We calculated the electron affinity, band gap and surface energy of 8 films with (100) faces that contain oxygen with LDA in VASP. The table collects the results.

| crystal | crystal structure | film | electron affinity (eV) | band gap (eV) | surface energy (J/m²) |
|---|---|---|---|---|---|
| SiO2(100) | P4_12_12 | 4.9 Å | 3.128 | 5.703 | 0.8 |
| Li2HfO3(100) | C2/m | 14.0 Å | 2.201 | 4.057 | 0.7 |
| HfO2(100) | P4_2/nmc | 3.5 Å | 2.547 | 3.792 | 1.2 |
| ZrO2(100) | Pca2_1 | 7.8 Å | 4.155 | 3.500 | 1.6 |
| TiO2(100) | Pbcn | 4.5 Å | 5.127 | 3.028 | 1.5 |
| GeO2(100) | rutile | 4.4 Å | 6.266 | 2.616 | 1.4 |
| Bi2TeO2(100) | I4/mmm | 7.9 Å | 3.952 | 0.501 | 0.7 |
| Au4S3O3(100) | C2 | 12.9 Å | 5.830 | 0.231 | 1.3 |

As a tendency, a smaller electron affinity is found together with a larger band gap. Against this tendency, TiO2(100) has a larger band gap than Bi2TeO2(100) (3.028 eV and 0.501 eV) and still a larger electron affinity (5.127 eV and 3.952 eV). GeO2(100) has the largest electron affinity in the table (6.266 eV), and Li2HfO3(100) has the smallest electron affinity (2.201 eV).